## The band gap and effective hole mass of crystals that contain aluminium

We calculated the band gap and effective hole mass of 8 crystals that contain aluminium using TPSS as implemented in VASP 6.6.1. The table below collects the values. Before these calculations, the crystal structures had been relaxed with r2SCAN. Unlike the other columns, the mean atomic mass required no calculation beyond the formula.

| crystal | structure | band gap (eV) | mean atomic mass (u) | hole mass (mₑ) |
|---|---|---|---|---|
| AlBO3 | R-3c | 6.07 | 17 | 1.25 |
| LaAl2BiO6 | P4/mmm | 3.20 | 50 | 1.15 |
| Al8SbAs7 | Pm | 1.40 | 54 | 0.32 |
| Al2AsP | F-43m | 1.49 | 40 | 0.30 |
| Al3Ga2InAs5P | Cm | 1.20 | 62 | 0.19 |
| Al2Ga2SbAs2P | Ama2 | 0.83 | 62 | 0.18 |
| Al5Ga3Sb2As6 | Cm | 0.82 | 65 | 0.16 |
| Al3GaSb4 | Cc | 0.89 | 80 | 0.15 |

Where the mean atomic mass was higher, the effective hole mass was usually smaller. The tendency did not hold for LaAl2BiO6 and Al2AsP. Although LaAl2BiO6 had the higher mean atomic mass, 50 u against 40 u, its effective hole mass was larger (1.15 mₑ against 0.30 mₑ). For the 5 crystals that contain arsenic, the average effective hole mass was 0.23 mₑ. The remaining crystals averaged 0.85 mₑ. At one end of the range was AlBO3, with an effective hole mass of 1.25 mₑ. At the other was Al3GaSb4, with 0.15 mₑ.